## Table of mean nearest-neighbour distance, density and formation energy for crystals of space group Cm

The table lists the mean nearest-neighbour distance, density and formation energy of 9 crystals of space group Cm, all calculated with PBE+D3(BJ) in VASP.

```
crystal       mean nearest-neighbour distance (Å)  density (g/cm³)  formation energy (eV/atom)
CdH2O2                                      1.242              4.8                      -1.086
ZrSnSe2S2                                   2.606              5.0                      -0.907
Nb2PtSn2S10                                 2.427              5.0                      -0.689
InSbTeSe2                                   2.841              6.4                      -0.310
Bi3SbTe3Se2S                                2.894              7.3                      -0.259
Sb4Te2Se3S                                  2.813              6.1                      -0.213
Bi2Te2Se                                    2.923              8.1                      -0.210
Sb2As2Te5Se                                 2.738              6.5                      -0.048
AsP3                                        2.262              3.7                       0.043
```

The largest mean nearest-neighbour distance belongs to Bi2Te2Se (2.923 Å) and the smallest to CdH2O2 (1.242 Å). On the whole, the mean nearest-neighbour distance is larger where the density is higher. The tendency fails for CdH2O2 relative to AsP3: the density is higher for CdH2O2 (4.8 g/cm³, as against 3.7 g/cm³), whereas the mean nearest-neighbour distance is smaller (1.242 Å, as against 2.262 Å).